The table lists the lattice parameter a, elastic constant C11 and transverse speed of sound of 13 crystals with the antifluorite structure, calculated with PBEsol in the unnamed code.

| crystal | a (Å) | C11 (GPa) | transverse speed of sound (km/s) |
|---|---|---|---|
| Mg2C | 5.424 | 284 | 5.72 |
| In2Ir | 6.323 | 166 | 1.77 |
| Ca2Ge | 7.114 | 83 | 2.97 |
| Al2Au | 6.004 | 154 | 2.32 |
| Cd2Ge | 6.477 | 69 | 1.23 |
| In2Pd | 6.356 | 125 | 1.78 |
| Be2C | 4.311 | 581 | 9.75 |
| Co2P | 5.095 | 468 | 3.96 |
| Zn2Ge | 5.941 | 85 | 1.53 |
| Ga2Pt | 5.920 | 150 | 1.46 |
| In2Rh | 6.287 | 150 | 1.88 |
| Ga2Au | 6.086 | 102 | 1.37 |
| Al2Co | 5.605 | 204 | 3.51 |

Of the crystals in the table, Be2C has the highest elastic constant C11 at 581 GPa, and Cd2Ge has the lowest, at 69 GPa. On the whole, the crystals whose lattice parameter a is larger are those whose elastic constant C11 is lower. One counterexample is In2Ir, whose lattice parameter a of 6.323 Å is larger than that of Zn2Ge (5.941 Å), although its elastic constant C11, 166 GPa, is higher than the 85 GPa of Zn2Ge. The 3 crystals that contain germanium have a mean elastic constant C11 of 79 GPa, compared with 238 GPa for the others.